For 17 crystals of three elements, the table gives the effective hole mass and minimum direct gap. These values come from calculations with HSE06, carried out in the unnamed code. The mean atomic mass comes straight from the formula and is not an outcome of the calculations.

| crystal | hole mass (mₑ) | mean atomic mass (u) | minimum direct gap (eV) |
|---|---|---|---|
| YTaO4 (P2/c) | 1.89 | 56 | 6.168 |
| AsNO (I2_12_12_1) | 2.28 | 35 | 4.700 |
| LaTaO4 (Pbca) | 0.94 | 64 | 4.141 |
| ZrZnN2 (P3m1) | 0.46 | 46 | 3.958 |
| HfTi3O8 (Immm) | 2.25 | 38 | 3.791 |
| NaInS2 (I-42d) | 0.73 | 50 | 3.092 |
| SbNO (I2_12_12_1) | 3.64 | 51 | 2.957 |
| ScInS2 (P6_3/mmc) | 0.29 | 56 | 2.204 |
| Al2In3P5 (R3m) | 0.28 | 55 | 2.046 |
| Zn2HgS3 (P1) | 0.56 | 71 | 1.923 |
| CaCu2Se2 (P-3m1) | 0.33 | 65 | 1.827 |
| MgHgS2 (P3m1) | 0.41 | 72 | 1.726 |
| Zn5Te2Se3 (R3m) | 0.28 | 82 | 1.472 |
| CdPbO3 (R-3) | 1.29 | 74 | 1.262 |
| Al5Sb3P2 (R3m) | 0.25 | 56 | 1.038 |
| MgHgTe2 (P3m1) | 0.21 | 120 | 1.001 |
| Zn2HgTe3 (P1) | 0.32 | 119 | 0.768 |

The effective hole mass and the minimum direct gap tend to move together. A larger effective hole mass usually comes with a larger minimum direct gap, but not in every case. One exception is CdPbO3 compared with ScInS2. Although the effective hole mass of CdPbO3 is larger, at 1.29 mₑ against 0.29 mₑ, its minimum direct gap of 1.262 eV is smaller than the 2.204 eV of ScInS2.

Likewise, when we compare SbNO with LaTaO4, SbNO has the larger effective hole mass of the two, at 3.64 mₑ versus 0.94 mₑ, whereas its minimum direct gap, 2.957 eV, is smaller than that of LaTaO4, which is 4.141 eV. The effective hole mass spans from 0.21 mₑ for MgHgTe2 up to 3.64 mₑ for SbNO. The 6 crystals that contain oxygen have a mean effective hole mass of 2.05 mₑ, the others one of 0.37 mₑ.